Using SIESTA at the PBEsol level, we obtain the minimum direct gaps for 10 crystals of space group R3m. The table below summarizes them. The column of mean atomic masses follows from the formulas and owes nothing to the calculations. The calculations say nothing about whether all of these crystals can be made. Some of them are purely hypothetical.

```
crystal     minimum direct gap (eV)  mean atomic mass (u)
AlGa4P5                         1.8                  46.1
Mg2Zn3S5                        2.5                  40.5
LiCoSeO                         0.6                  40.2
AlIn3P4                         1.1                  61.9
Mg4TeSeS2                       1.3                  46.0
In5As2P3                        0.2                  81.7
Al5As2P3                        2.1                  37.8
Al5Sb2As3                       0.6                  60.3
Cd2SnPb2S5                      0.5                  91.8
Ga5As2P3                        1.1                  59.1
```

Crystals with a larger minimum direct gap mostly have a lower mean atomic mass. One exception concerns AlGa4P5 and LiCoSeO: AlGa4P5 has the larger minimum direct gap, 1.8 eV compared with 0.6 eV, but its mean atomic mass, 46.1 u, is higher than the 40.2 u of LiCoSeO. For the minimum direct gap, Mg2Zn3S5 marks the upper end of the table at 2.5 eV, and In5As2P3 marks the lower end at 0.2 eV.